Using MACE 0.3.16, we computed the mean nearest-neighbour distance and formation energy of 15 crystals of two elements at the MACE-MPA-0 level. The results are listed in the table.

| crystal | mean nearest-neighbour distance (Å) | formation energy (eV/atom) |
|---|---|---|
| Ti3O5 (Cmcm) | 1.94 | -3.11 |
| GeO2 (P6_3/mmc) | 1.73 | -1.69 |
| Ti4O (Pm-3m) | 2.22 | -1.12 |
| RuO2 (Pa-3) | 2.02 | -1.06 |
| La3Si2 (P4/mbm) | 2.91 | -0.64 |
| YNi5 (P6/mmm) | 2.49 | -0.32 |
| CrAs (NiAs type) | 2.55 | -0.18 |
| NbZn2 (cubic Laves) | 2.67 | -0.17 |
| Al5Mo3 (P4/mmm) | 2.69 | -0.15 |
| CuPd (CsCl type) | 2.62 | -0.13 |
| Al2Cu (Cmcm) | 2.67 | -0.06 |
| NbMo7 (C2/m) | 2.74 | -0.05 |
| TlCd3 (R-3m) | 3.16 | 0.04 |
| MnMo (Cmmm) | 2.58 | 0.09 |
| PbSb (P4/mmm) | 3.18 | 0.11 |

For the majority of entries, a crystal whose formation energy is higher than that of another also has a larger mean nearest-neighbour distance. Comparing MnMo and La3Si2 shows a deviation from this behaviour, since MnMo combines a higher formation energy (0.09 eV/atom against -0.64 eV/atom) with a mean nearest-neighbour distance that is smaller (2.58 Å against 2.91 Å).